## Data brief: density of states near the Fermi level and maximum atomic spin moment of point defects in crystals that contain chromium

This brief covers 6 point defects in crystals that contain chromium. For each, it gives density of states near the Fermi level and maximum atomic spin moment. The values come from PBE calculations run in CP2K. Before these calculations, each structure was relaxed with PBEsol.

| crystal | crystal structure | defect | DOS within 0.4 eV of the Fermi level (states/eV per atom) | max. spin moment of an atom (μB) |
|---|---|---|---|---|
| LaCrAsS | P4/nmm | La vacancy, cell of 31 atoms | 0.4 | 3.498 |
| Cr2AgTe4 | spinel | Li-doped, cell of 28 atoms | 0.3 | 3.425 |
| Nb3CrS6 | P6_322 | Cr-on-Nb antisite (site 2 of 2), cell of 40 atoms | 0.2 | 3.241 |
| TaCrO4 | Cmmm | Cr-on-Ta antisite, cell of 24 atoms | 0.2 | 2.796 |
| CrO2 | P4_2/mnm | O interstitial, cell of 25 atoms | 0.3 | 2.427 |
| CrFeRh2 | I4/mmm | 12.5% Ir | 1.5 | 0.000 |

The largest maximum atomic spin moment belongs to the La vacancy in LaCrAsS, at 3.498 μB. The smallest belongs to CrFeRh2 with 12.5% Ir, at 0.000 μB. Knowing the density of states near the Fermi level of a crystal here says little about its maximum atomic spin moment.